Crystals of space group R3m: formation energy, volume per atom and density

The table lists formation energy, volume per atom and density for 9 crystals of space group R3m, calculated with PBE in VASP 6.6.1. The column of mean atomic mass follows directly from each formula.

| crystal | formation energy (eV/atom) | volume per atom (Å³) | mean atomic mass (u) | density (g/cm³) |
|---|---|---|---|---|
| AlIn4As3P2 | -0.27 | 27.06 | 77.3 | 4.744 |
| AlGa3Sb2As2 | -0.23 | 26.95 | 78.7 | 4.848 |
| Ga7BiAs3N3 | 0.00 | 19.29 | 68.8 | 5.927 |
| NiIrRu2Si8 | -0.35 | 14.86 | 56.5 | 6.312 |
| GaIn3As3P | -0.23 | 27.41 | 83.7 | 5.074 |
| Ba4Ti3SnO12 | -2.87 | 13.79 | 50.2 | 6.042 |
| Al6GaBiAs6 | -0.36 | 24.82 | 63.6 | 4.253 |
| GaIn3Au3Sb | -0.11 | 23.88 | 140.9 | 9.793 |
| Mg2Zn3S5 | -1.04 | 21.34 | 40.5 | 3.152 |

The mean atomic mass is mostly higher where the volume per atom is larger. Compare AlIn4As3P2 with GaIn3Au3Sb. With 27.06 Å³, AlIn4As3P2 has the larger volume per atom (against 23.88 Å³), yet its mean atomic mass of 77.3 u is lower than the 140.9 u of GaIn3Au3Sb. Of all entries, GaIn3As3P has the largest volume per atom (27.41 Å³) and Ba4Ti3SnO12 the smallest (13.79 Å³).